Here are 8 point defects in crystals that contain nitrogen with their distance to the site's neighbours, density of states near the Fermi level and change in volume per atom. The values come from r2SCAN calculations run in the unnamed plane-wave code.

| crystal | crystal structure | defect | mean distance to neighbours (Å) | DOS within 0.4 eV of the Fermi level (states/eV per atom) | change in volume (%) |
|---|---|---|---|---|---|
| Sc4InN3 | P6_3/mmc | Zr-doped, cell of 48 atoms | 2.18 | 0.252 | 0.140 |
| NbN | WC type | 5.56% C, −0.5% biaxial strain in the (0001) plane | 2.23 | 0.164 | -0.069 |
| HfN | rock salt | Pt-doped, cell of 32 atoms | 2.43 | 0.282 | 1.951 |
| TaNbN2 | P-6m2 | C-doped, cell of 48 atoms | 2.20 | 0.197 | 0.145 |
| AlIn2AsN2 | Pm | 12.5% Se | 2.55 | 0.109 | 7.654 |
| MoN | P6_3/mmc | Zr-doped, cell of 72 atoms | 2.25 | 0.383 | 0.548 |
| Nb4CN | P2_1/m | 12.5% Hf | 2.25 | 0.387 | 1.567 |
| Hf2Ti4C3N3 | Cm | F-doped, cell of 24 atoms | 2.33 | 0.345 | 1.001 |

Going up in change in volume per atom, the distance to the site's neighbours mostly goes up as well: a larger change in volume per atom tends to come with a larger distance to the site's neighbours. It doesn't hold for Zr-doped Sc4InN3 and NbN with 5.56% C. With 0.140 % against -0.069 %, Zr-doped Sc4InN3 has the larger change in volume per atom of the two, yet its distance to the site's neighbours (2.18 Å) is smaller than that of NbN with 5.56% C (2.23 Å).